We calculated change in volume per atom and substitution energy for 10 aluminium-doped crystals that contain germanium. The method was PET-MAD-S 1.6, and the program was UPET.

| crystal | crystal structure | defect | change in volume (%) | substitution energy (eV) |
|---|---|---|---|---|
| Si7Ge5 | Cm | Al-doped, cell of 24 atoms | 0.940 | 0.52 |
| SiGe3 | P3m1 | Al-doped, cell of 36 atoms | 0.464 | 0.26 |
| Si3Ge5 | R3m | Al-doped, cell of 32 atoms | 0.750 | 0.08 |
| SiGe7 | Amm2 | Al-doped, cell of 32 atoms | 0.170 | -0.05 |
| Ge | P6_3/mmc | Al-doped, cell of 32 atoms | 0.093 | -0.06 |
| SiGe2Sn3 | P3m1 | Al-doped, cell of 24 atoms | -1.976 | -0.11 |
| Si3Ge4Sn | Amm2 | Al-doped, −2% biaxial strain in the (001) plane, cell of 32 atoms | -0.747 | -0.39 |
| GeSn3O8 | Pmmm | Al-doped, cell of 24 atoms | -2.792 | -1.25 |
| Ge3C | R3m | Al-doped, cell of 28 atoms | -0.475 | -1.46 |
| GeO2 | P4_2/mnm | Al-doped, cell of 24 atoms | 0.101 | -2.00 |

Sorting by the change in volume per atom roughly sorts the crystals by the substitution energy as well, in the same direction. One exception involves Al-doped GeO2 and Al-doped SiGe2Sn3. Of the two, Al-doped GeO2 has the larger change in volume per atom, 0.101 % to -1.976 %. Its substitution energy, at -2.00 eV, is lower than the -0.11 eV of Al-doped SiGe2Sn3.

Each defect is neutral. Its energy is given for atoms exchanged with the pure elements.